The work function and surface energy of 9 films with (110) faces were calculated with PBE, using Quantum ESPRESSO, and are given in the table.

| crystal | crystal structure | film | work function (eV) | surface energy (J/m²) |
|---|---|---|---|---|
| ScN(110) | rock salt | 11.2 Å | 3.18 | 2.7 |
| Ti2Zn(110) | I4/mmm | 6.4 Å | 4.18 | 1.9 |
| AlRh(110) | CsCl type | 8.5 Å | 4.82 | 1.8 |
| NiCu2(110) | C2/m | 9.9 Å | 4.54 | 1.8 |
| ZrTiC2(110) | P4/mmm | 9.1 Å | 3.99 | 1.5 |
| Al2Pt(110) | antifluorite | 10.5 Å | 4.48 | 1.3 |
| GaInPt(110) | half-Heusler | 6.6 Å | 4.35 | 0.8 |
| BaSi2(110) | I4_1/amd | 5.0 Å | 2.73 | 0.5 |
| TlBi(110) | zinc blende | 12.4 Å | 4.19 | 0.2 |

Surface energy and work function are not clearly related here. Work function spans from 2.73 eV for BaSi2(110) to 4.82 eV for AlRh(110).